# Surface energy and mean nearest-neighbour distance of films with (11-20) faces that contain oxygen

This section reports calculated surface energy and mean nearest-neighbour distance for 10 films with (11-20) faces that contain oxygen. All values come from PET-MAD-S 1.6 calculations carried out in UPET.

| crystal | crystal structure | film | surface energy (J/m²) | mean nearest-neighbour distance (Å) |
|---|---|---|---|---|
| CaZnO2(11-20) | R-3m | 8.0 Å | 1.45 | 2.135 |
| CoPtSeO(11-20) | R3m | 6.1 Å | 0.98 | 1.988 |
| LiBiO3(11-20) | R-3c | 8.2 Å | 1.23 | 1.950 |
| LiVO2(11-20) | R-3m | 8.3 Å | 1.28 | 1.929 |
| LaCuO2(11-20) | R-3m | 7.6 Å | 0.82 | 1.916 |
| Cr2CO(11-20) | P-6m2 | 5.4 Å | 2.22 | 1.916 |
| MgZnO2(11-20) | P3m1 | 6.5 Å | 1.34 | 1.903 |
| InCuO2(11-20) | R-3m | 6.6 Å | 1.05 | 1.895 |
| LiNbO3(11-20) | R3c | 7.7 Å | 1.30 | 1.868 |
| Al2O3(11-20) | R3m | 7.5 Å | 1.75 | 1.789 |

Within this set, knowing the mean nearest-neighbour distance of a crystal says little about its surface energy. The highest surface energy in the table belongs to Cr2CO(11-20) (2.22 J/m²). The lowest surface energy belongs to LaCuO2(11-20) (0.82 J/m²).